This entry covers 9 films that contain hafnium. Their surface energy and mean nearest-neighbour distance were calculated with PET-MAD-S 1.6, using UPET.

| crystal | crystal structure | film | surface energy (J/m²) | mean nearest-neighbour distance (Å) |
|---|---|---|---|---|
| HfTa(11-20) | R-3m | 7.6 Å | 2.2 | 2.8776 |
| HfTi2N3(110) | I4/mmm | 6.5 Å | 1.4 | 2.0796 |
| Hf3Ti2N5(100) | C2/m | 9.1 Å | 2.8 | 2.0971 |
| HfTiN2(110) | P4/mmm | 6.6 Å | 1.4 | 2.1353 |
| HfNbAl6(010) | C2/m | 5.8 Å | 2.0 | 2.6793 |
| ZrHfN2(11-20) | P-6m2 | 4.7 Å | 2.7 | 2.1152 |
| SrHfN2(11-20) | R-3m | 9.9 Å | 1.5 | 2.1933 |
| Hf2MnCo(110) | P4/mmm | 4.4 Å | 2.4 | 2.4463 |
| HfTiSi2(010) | Pmc2_1 | 5.1 Å | 2.5 | 2.4916 |

Knowing the surface energy of a crystal in this table says little about its mean nearest-neighbour distance.